Minimum direct gap, transverse speed of sound and lattice parameter a for a set of crystals of space group Pmn2_1

For 12 crystals of space group Pmn2_1 we computed the minimum direct gap, transverse speed of sound and lattice parameter a at the PBE level in VASP. The results are given in the following table.

| crystal | minimum direct gap (eV) | transverse speed of sound (km/s) | a (Å) |
|---|---|---|---|
| LuHO2 | 4.34 | 2.9 | 3.427 |
| LiAgCl2 | 2.39 | 1.3 | 4.069 |
| InAlN2 | 1.00 | 3.9 | 3.323 |
| RuAsP | 0.88 | 4.1 | 2.953 |
| LiAgH2 | 2.03 | 2.2 | 3.154 |
| FePCl | 0.66 | 3.6 | 3.301 |
| Si2Ge3Sn | 0.24 | 3.2 | 4.109 |
| ZrGeO4 | 1.77 | 4.3 | 3.122 |
| RuTeSe | 0.84 | 3.0 | 3.939 |
| OsAsP | 1.03 | 3.6 | 2.997 |
| AlHO2 | 5.69 | 6.2 | 2.862 |
| Al2SeS | 1.80 | 2.6 | 3.745 |

The transverse speed of sound and the lattice parameter a mostly move in opposite directions here. A crystal with a higher transverse speed of sound usually has a smaller lattice parameter a. The trend does not hold for Si2Ge3Sn and LiAgH2. The transverse speed of sound is 3.2 km/s for Si2Ge3Sn and 2.2 km/s for LiAgH2, while the lattice parameter a is 4.109 Å for Si2Ge3Sn, which is larger than the 3.154 Å of LiAgH2. If we take only the 3 crystals that contain oxygen, the mean transverse speed of sound is 4.5 km/s. For the rest it is 3.1 km/s. Looking at the transverse speed of sound, AlHO2 comes out on top with 6.2 km/s, and LiAgCl2 comes last with 1.3 km/s.